Computed distance to the site's neighbours, density of states near the Fermi level and substitution energy, point defects in crystals that contain cobalt

Listed below are 10 point defects in crystals that contain cobalt with their distance to the site's neighbours, density of states near the Fermi level and substitution energy. All values were calculated with PBE, using VASP.

```
crystal      crystal structure                      defect  mean distance to neighbours (Å)  DOS within 0.4 eV of the Fermi level (states/eV per atom)  substitution energy (eV)
CoPtO2                    R-3m  Ga-doped, cell of 28 atoms                             1.97                                                      0.259                      -1.3
Co3NiSi8                 Pm-3m  Al-doped, cell of 24 atoms                             2.38                                                      0.308                       0.0
CoNi3Si8                 Pm-3m  Sn-doped, cell of 24 atoms                             2.47                                                      0.237                       1.5
CoSi                 CsCl type  Ir-doped, cell of 32 atoms                             2.51                                                      0.662                       0.5
Co3NiSi4                    R3  Mn-doped, cell of 32 atoms                             2.54                                                      0.364                      -0.2
Al6Co5Ru                P4/mmm  Ir-doped, cell of 24 atoms                             2.55                                                      0.389                      -0.7
Fe7Co                    Im-3m  Au-doped, cell of 32 atoms                             2.58                                                      0.787                       1.0
Al2Co                     P2/m  Si-doped, cell of 24 atoms                             2.65                                                      0.537                       0.0
VCo2Si6                  P-3m1  Sn-doped, cell of 36 atoms                             2.70                                                      0.487                       1.1
Ti3Co2NiSi3               Amm2  Hf-doped, cell of 36 atoms                             2.86                                                      0.760                       0.1
```

Hf-doped Ti3Co2NiSi3 has the largest distance to the site's neighbours in the table, at 2.86 Å, and Ga-doped CoPtO2 the smallest, at 1.97 Å. On the whole, the distance to the site's neighbours is larger where the density of states near the Fermi level is higher. Not every pair follows the tendency. Ir-doped CoSi has a higher density of states near the Fermi level than Ir-doped Al6Co5Ru (0.662 states/eV per atom and 0.389 states/eV per atom), but its distance to the site's neighbours is smaller (2.51 Å and 2.55 Å).

Defect energies here are for neutral defects, with atoms exchanged with the pure elements.